The table below lists the band gap and maximum atomic spin moment of 7 crystals of space group I-4m2, all of which I calculated with HSE06 in VASP 6.6.1. All structures were taken from an earlier relaxation with PBEsol.

```
crystal    band gap (eV)  max. spin moment of an atom (μB)
MnTe                2.71                              4.40
TaFeO4              3.45                              4.16
NbFeO4              2.66                              4.15
LiCr4BiO8           3.19                              2.88
LiCr4SbO8           2.48                              2.87
SrVNiAs2            0.00                              1.87
TiNbO4              0.00                              0.62
```

There is a rough trend in the table. The crystals with a larger maximum atomic spin moment usually also have a larger band gap. I noticed at least one case that does not fit. With 4.40 μB, the maximum atomic spin moment of MnTe is larger than the 4.16 μB of TaFeO4, but the band gap of MnTe is smaller, at 2.71 eV against 3.45 eV. The maximum atomic spin moment ranges from 0.62 μB for TiNbO4 to 4.40 μB for MnTe.